Density of states near the Fermi level and Fermi velocity of elemental crystals: calculated values

The table below lists the density of states near the Fermi level and Fermi velocity of 16 elemental crystals. All values were calculated with r2SCAN in VASP. The atomic positions and cell shapes were taken from earlier relaxations carried out with PBE.

| crystal | DOS within 0.2 eV of the Fermi level (states/eV per atom) | mean Fermi velocity (×10⁵ m/s) |
|---|---|---|
| Ti (bcc) | 2.2 | 3.0 |
| Pd (fcc) | 2.1 | 2.9 |
| Mn (bcc) | 2.0 | 2.4 |
| Ta (hcp) | 1.2 | 5.0 |
| Ir (hcp) | 1.2 | 5.3 |
| Ru (fcc) | 1.1 | 6.9 |
| Rb (bcc) | 0.8 | 8.2 |
| Fe (fcc) | 0.8 | 4.3 |
| Co (P6_3/mmc) | 0.7 | 3.9 |
| K (bcc) | 0.7 | 9.0 |
| In (P6/mmm) | 0.6 | 13.3 |
| In (P6_3/mmc) | 0.5 | 12.0 |
| Au (bcc) | 0.3 | 14.4 |
| Ag (R-3m) | 0.3 | 14.0 |
| Ag (I4/mmm) | 0.3 | 14.6 |
| Ag (fcc) | 0.3 | 14.5 |

Among the crystals in the table, 3 contain silver. Their mean density of states near the Fermi level is 0.3 states/eV per atom, compared with 1.1 states/eV per atom for the remainder. The Fermi velocity and the density of states near the Fermi level vary largely in opposite directions: a higher Fermi velocity usually coincides with a lower density of states near the Fermi level. Ru and Co do not follow the tendency. The Fermi velocity is 6.9 ×10⁵ m/s for Ru and 3.9 ×10⁵ m/s for Co, so higher for Ru, while the density of states near the Fermi level of Ru (1.1 states/eV per atom) is higher than that of Co (0.7 states/eV per atom).